The table holds 13 crystals of four elements. It lists their minimum direct gap and effective hole mass. VASP was used to compute these with r2SCAN+rVV10. The geometry of each crystal was first relaxed with r2SCAN.

| crystal | structure | minimum direct gap (eV) | hole mass (mₑ) |
|---|---|---|---|
| ZnCd2HgTe4 | P3m1 | 0.63 | 0.15 |
| Ga2CuAuS4 | I-4 | 0.78 | 0.42 |
| Zr2NiPtGe2 | P-4m2 | 0.83 | 0.46 |
| ZnCd5SeS5 | P2 | 1.48 | 0.35 |
| Zn3Cd2SeS4 | R3m | 1.69 | 0.36 |
| Sc3AlInN5 | Cm | 1.81 | 0.53 |
| Ti2SnPb3O9 | Cm | 3.00 | 0.66 |
| ZrTiPb2O6 | R3m | 3.12 | 0.66 |
| CaHf2PbO6 | I-42m | 3.88 | 1.30 |
| LaAl2BiO6 | Imm2 | 3.94 | 1.39 |
| La2LuAlO6 | C2/m | 4.37 | 1.38 |
| ZrSi2GeO8 | P3m1 | 4.65 | 2.03 |
| La2YAlO6 | C2/m | 4.69 | 1.36 |

The largest effective hole mass belongs to ZrSi2GeO8, with 2.03 mₑ. The smallest belongs to ZnCd2HgTe4, with 0.15 mₑ. Crystals with a larger minimum direct gap mostly have a larger effective hole mass as well. This is a tendency, not a strict rule. ZnCd5SeS5 and Ga2CuAuS4 go against this tendency. ZnCd5SeS5 has the larger minimum direct gap, 1.48 eV against 0.78 eV. Yet its effective hole mass is smaller, 0.35 mₑ against 0.42 mₑ. The mean effective hole mass is 1.25 mₑ for the 7 crystals that contain oxygen. It is 0.38 mₑ for the others.